## Crystals that contain protactinium compared by maximum zone-centre phonon frequency without LO shift, mean nearest-neighbour distance and band gap

Here are 7 crystals that contain protactinium, each with its maximum zone-centre phonon frequency without LO shift, mean nearest-neighbour distance and band gap. None of these numbers is measured. They come from r2SCAN calculations that I ran in the unnamed code.

| crystal | structure | max. phonon at Γ, no LO shift (cm⁻¹) | mean nearest-neighbour distance (Å) | band gap (eV) |
|---|---|---|---|---|
| PaC | rock salt | 363 | 2.5437 | 0.00 |
| PaIr3 | Cu3Au type | 166 | 2.8731 | 0.00 |
| PaInRu2 | Heusler | 159 | 2.8799 | 0.00 |
| PaCl4 | I4_1/amd | 318 | 2.6815 | 0.60 |
| PaBr4 | I4_1/amd | 198 | 2.8352 | 0.64 |
| PaYO4 | I4_1/amd | 664 | 2.3019 | 3.22 |
| PaNa3F8 | I4/mmm | 542 | 2.2545 | 4.94 |

The highest maximum zone-centre phonon frequency without LO shift in the table belongs to PaYO4, at 664 cm⁻¹, and the lowest to PaInRu2, at 159 cm⁻¹. I see a general tendency for the maximum zone-centre phonon frequency without LO shift to be lower when the mean nearest-neighbour distance is larger. It is a tendency, not a law. The tendency does not hold for PaYO4 compared with PaNa3F8. Although the mean nearest-neighbour distance of PaYO4 is larger (2.3019 Å against 2.2545 Å), its maximum zone-centre phonon frequency without LO shift, 664 cm⁻¹, is higher than the 542 cm⁻¹ of PaNa3F8.